# Worked example: maximum zone-centre phonon frequency without LO shift and mean nearest-neighbour distance of crystals that contain ruthenium

Using VASP 6.6.1 at the PBEsol level, we computed the maximum zone-centre phonon frequency without LO shift and mean nearest-neighbour distance of 11 crystals that contain ruthenium. The table collects these results.

| crystal | max. phonon at Γ, no LO shift (cm⁻¹) | mean nearest-neighbour distance (Å) |
|---|---|---|
| InRu (CsCl type) | 203.4 | 2.76 |
| NbRu2Mo (P4/mmm) | 209.6 | 2.73 |
| TaRuSb (half-Heusler) | 235.0 | 2.65 |
| Ti2RuMo2 (I4/mmm) | 336.8 | 2.65 |
| NbCuPtRu (P4mm) | 235.4 | 2.64 |
| TiAl2Ru3 (P-3m1) | 351.7 | 2.58 |
| Al12CuRu (Amm2) | 424.5 | 2.56 |
| AlNiRu2 (Heusler) | 349.7 | 2.54 |
| ZnCoRuGe (F-43m) | 242.9 | 2.52 |
| RuWSi (half-Heusler) | 318.9 | 2.50 |
| Ru2B3 (P6_3/mmc) | 729.5 | 2.04 |

The mean nearest-neighbour distance ranges from 2.04 Å for Ru2B3 to 2.76 Å for InRu. Compare the maximum zone-centre phonon frequency without LO shift with the mean nearest-neighbour distance: where the first is higher, the second is usually smaller. TiAl2Ru3 and ZnCoRuGe go against this. The maximum zone-centre phonon frequency without LO shift is higher for TiAl2Ru3 (351.7 cm⁻¹) than for ZnCoRuGe (242.9 cm⁻¹), whereas the mean nearest-neighbour distance of TiAl2Ru3, 2.58 Å, is larger than that of ZnCoRuGe, 2.52 Å.